This entry collects calculated values of the density of states near the Fermi level, product of resistivity and mean free path and basal-plane Drude plasma energy for 13 crystals that contain phosphorus. All calculations were carried out in the unnamed plane-wave code at the r2SCAN level.

```json
[
  {"crystal": "TaP", "structure": "NiAs type", "DOS within 0.2 eV of the Fermi level (states/eV per atom)": 0.357, "resistivity × mean free path (×10⁻¹⁶ Ω m²)": 18.5, "basal-plane Drude plasma energy (eV)": 3.540},
  {"crystal": "CaRu2P2", "structure": "I4/mmm", "DOS within 0.2 eV of the Fermi level (states/eV per atom)": 0.255, "resistivity × mean free path (×10⁻¹⁶ Ω m²)": 18.5, "basal-plane Drude plasma energy (eV)": 3.878},
  {"crystal": "Ta2P3", "structure": "P-6m2", "DOS within 0.2 eV of the Fermi level (states/eV per atom)": 0.612, "resistivity × mean free path (×10⁻¹⁶ Ω m²)": 17.4, "basal-plane Drude plasma energy (eV)": 3.409},
  {"crystal": "LiCu2P2", "structure": "I4/mmm", "DOS within 0.2 eV of the Fermi level (states/eV per atom)": 0.185, "resistivity × mean free path (×10⁻¹⁶ Ω m²)": 17.2, "basal-plane Drude plasma energy (eV)": 4.840},
  {"crystal": "Al2AsP", "structure": "R-3m", "DOS within 0.2 eV of the Fermi level (states/eV per atom)": 0.287, "resistivity × mean free path (×10⁻¹⁶ Ω m²)": 16.4, "basal-plane Drude plasma energy (eV)": 5.159},
  {"crystal": "Al2PN", "structure": "R-3m", "DOS within 0.2 eV of the Fermi level (states/eV per atom)": 0.172, "resistivity × mean free path (×10⁻¹⁶ Ω m²)": 15.6, "basal-plane Drude plasma energy (eV)": 5.765},
  {"crystal": "LaRu2P2", "structure": "I4/mmm", "DOS within 0.2 eV of the Fermi level (states/eV per atom)": 0.514, "resistivity × mean free path (×10⁻¹⁶ Ω m²)": 13.9, "basal-plane Drude plasma energy (eV)": 3.892},
  {"crystal": "BaRh2P2", "structure": "I4/mmm", "DOS within 0.2 eV of the Fermi level (states/eV per atom)": 0.647, "resistivity × mean free path (×10⁻¹⁶ Ω m²)": 13.7, "basal-plane Drude plasma energy (eV)": 4.464},
  {"crystal": "CaPd2P2", "structure": "I4/mmm", "DOS within 0.2 eV of the Fermi level (states/eV per atom)": 0.350, "resistivity × mean free path (×10⁻¹⁶ Ω m²)": 13.3, "basal-plane Drude plasma energy (eV)": 4.449},
  {"crystal": "VWPC", "structure": "R3m", "DOS within 0.2 eV of the Fermi level (states/eV per atom)": 0.486, "resistivity × mean free path (×10⁻¹⁶ Ω m²)": 12.7, "basal-plane Drude plasma energy (eV)": 4.454},
  {"crystal": "Al2SbP", "structure": "R-3m", "DOS within 0.2 eV of the Fermi level (states/eV per atom)": 0.332, "resistivity × mean free path (×10⁻¹⁶ Ω m²)": 12.3, "basal-plane Drude plasma energy (eV)": 6.715},
  {"crystal": "BaNi2P2", "structure": "I4/mmm", "DOS within 0.2 eV of the Fermi level (states/eV per atom)": 0.678, "resistivity × mean free path (×10⁻¹⁶ Ω m²)": 10.6, "basal-plane Drude plasma energy (eV)": 5.645},
  {"crystal": "Ga2SbP", "structure": "R-3m", "DOS within 0.2 eV of the Fermi level (states/eV per atom)": 0.412, "resistivity × mean free path (×10⁻¹⁶ Ω m²)": 9.4, "basal-plane Drude plasma energy (eV)": 7.803}
]
```

The basal-plane Drude plasma energy hardly distinguishes CaRu2P2 (3.878 eV) from LaRu2P2 (3.892 eV), whereas the product of resistivity and mean free path does, being 18.5 ×10⁻¹⁶ Ω m² for the former and 13.9 ×10⁻¹⁶ Ω m² for the latter. For most pairs of crystals in the table, the one with the higher basal-plane Drude plasma energy has the smaller product of resistivity and mean free path. Al2AsP and CaPd2P2 illustrate that the relation is not strict: Al2AsP has the higher basal-plane Drude plasma energy of the two (5.159 eV against 4.449 eV), yet the larger product of resistivity and mean free path (16.4 ×10⁻¹⁶ Ω m² against 13.3 ×10⁻¹⁶ Ω m²).